Table of Debye temperature, elastic constant C13, lattice parameter a and Poisson's ratio, crystals of space group P3m1 that contain selenium

This table holds Debye temperature, elastic constant C13, lattice parameter a and Poisson's ratio for 14 crystals of space group P3m1 that contain selenium, all calculated in VASP at the PBEsol level.

```json
[
  {"crystal": "Hg4Te3Se", "elastic Debye temperature (K)": 135.5, "C13 (GPa)": 29, "a (Å)": 4.54, "Poisson's ratio": 0.3601},
  {"crystal": "Cd5HgTe4Se2", "elastic Debye temperature (K)": 156.4, "C13 (GPa)": 31, "a (Å)": 4.50, "Poisson's ratio": 0.3603},
  {"crystal": "Mg2CdTe2Se", "elastic Debye temperature (K)": 186.3, "C13 (GPa)": 28, "a (Å)": 4.46, "Poisson's ratio": 0.3511},
  {"crystal": "Cd3HgTe2Se2", "elastic Debye temperature (K)": 158.0, "C13 (GPa)": 32, "a (Å)": 4.45, "Poisson's ratio": 0.3627},
  {"crystal": "Cd3HgTeSe3", "elastic Debye temperature (K)": 161.0, "C13 (GPa)": 35, "a (Å)": 4.39, "Poisson's ratio": 0.3697},
  {"crystal": "MgHgSe2", "elastic Debye temperature (K)": 171.6, "C13 (GPa)": 35, "a (Å)": 4.29, "Poisson's ratio": 0.3714},
  {"crystal": "MgCd2Se3", "elastic Debye temperature (K)": 195.7, "C13 (GPa)": 36, "a (Å)": 4.28, "Poisson's ratio": 0.3637},
  {"crystal": "Zn3CdTe2Se2", "elastic Debye temperature (K)": 211.4, "C13 (GPa)": 33, "a (Å)": 4.19, "Poisson's ratio": 0.3274},
  {"crystal": "ZnCd2Se3", "elastic Debye temperature (K)": 203.5, "C13 (GPa)": 39, "a (Å)": 4.19, "Poisson's ratio": 0.3524},
  {"crystal": "MgCd2SeS2", "elastic Debye temperature (K)": 224.6, "C13 (GPa)": 40, "a (Å)": 4.14, "Poisson's ratio": 0.3659},
  {"crystal": "ZnHg3Se2S2", "elastic Debye temperature (K)": 169.9, "C13 (GPa)": 42, "a (Å)": 4.14, "Poisson's ratio": 0.3696},
  {"crystal": "ZnCdSe2", "elastic Debye temperature (K)": 214.5, "C13 (GPa)": 39, "a (Å)": 4.13, "Poisson's ratio": 0.3438},
  {"crystal": "Mg2HgSeS2", "elastic Debye temperature (K)": 218.5, "C13 (GPa)": 38, "a (Å)": 4.13, "Poisson's ratio": 0.3674},
  {"crystal": "Zn3Cd3SeS5", "elastic Debye temperature (K)": 258.0, "C13 (GPa)": 46, "a (Å)": 3.98, "Poisson's ratio": 0.3476}
]
```

Of all entries, Zn3Cd3SeS5 shows the highest Debye temperature (258.0 K) and Hg4Te3Se the lowest (135.5 K). Debye temperature and lattice parameter a tend to move in opposite directions: where Debye temperature is higher, lattice parameter a is usually smaller. MgCd2Se3 and ZnHg3Se2S2 go against this tendency. MgCd2Se3 has the higher Debye temperature (195.7 K against 169.9 K), yet its lattice parameter a is larger: 4.28 Å against 4.14 Å.